### Elastic constant C11, effective electron mass and elastic constant C13 of crystals of space group R-3m that contain nitrogen

The table lists elastic constant C11, effective electron mass and elastic constant C13 for 7 crystals of space group R-3m that contain nitrogen, all computed with PBE in VASP 6.6.1.

| crystal | C11 (GPa) | electron mass (mₑ) | C13 (GPa) |
|---|---|---|---|
| ZrSi5N8 | 519.01 | 0.48 | 105 |
| ZnGeN2 | 400.37 | 0.43 | 78 |
| ScGaN2 | 396.27 | 0.52 | 90 |
| Sc3GaN4 | 393.14 | 0.35 | 89 |
| InAlN2 | 380.69 | 0.17 | 81 |
| YInN2 | 301.89 | 0.17 | 81 |
| Li7Ag2N3 | 111.37 | 0.24 | 22 |

A higher elastic constant C11 usually goes with a larger effective electron mass. One exception is InAlN2. Its elastic constant C11 is higher than that of Li7Ag2N3 (380.69 GPa vs 111.37 GPa), but its effective electron mass is smaller (0.17 mₑ vs 0.24 mₑ). Similar elastic constant C11 does not mean similar effective electron mass: ScGaN2 and Sc3GaN4 have 396.27 GPa and 393.14 GPa, but 0.52 mₑ and 0.35 mₑ.